## Calculation record: volume per atom and density of crystals of two elements

Calculations with LDA in GPAW 26.7.0 gave the volume per atom and density of 12 crystals of two elements, which the table reports. The mean atomic mass is taken from the formula, not calculated.

| crystal | volume per atom (Å³) | mean atomic mass (u) | density (g/cm³) |
|---|---|---|---|
| AlPt (CsCl type) | 14.065 | 111 | 13.108 |
| TeSe5 (P1) | 24.106 | 87 | 5.998 |
| ZrS2 (P4_2/nmc) | 19.528 | 52 | 4.403 |
| AlTe (rock salt) | 23.680 | 77 | 5.420 |
| TiAs (NiAs type) | 16.706 | 61 | 6.102 |
| Na2Te (P6_3/mmc) | 25.656 | 58 | 3.745 |
| TiAu4 (I4/m) | 16.337 | 167 | 16.989 |
| TlSe (I4/mcm) | 26.084 | 142 | 9.019 |
| LiAs (P4/mmm) | 15.348 | 41 | 4.428 |
| AlSb (R-3m) | 21.833 | 74 | 5.657 |
| SeS3 (Im-3m) | 17.436 | 44 | 4.170 |
| AsP (R3m) | 17.980 | 53 | 4.890 |

The table shows no clear relation between the volume per atom and the density. Density is the mean atomic mass divided by the volume per atom. With the mass in u and the volume in Å³, multiplying by 1.6605 gives g/cm³. TlSe shows the largest volume per atom in the table, 26.084 Å³. The smallest volume per atom, 14.065 Å³, belongs to AlPt. The 3 crystals that contain tellurium have a mean volume per atom of 24.481 Å³, the others a mean of 18.369 Å³.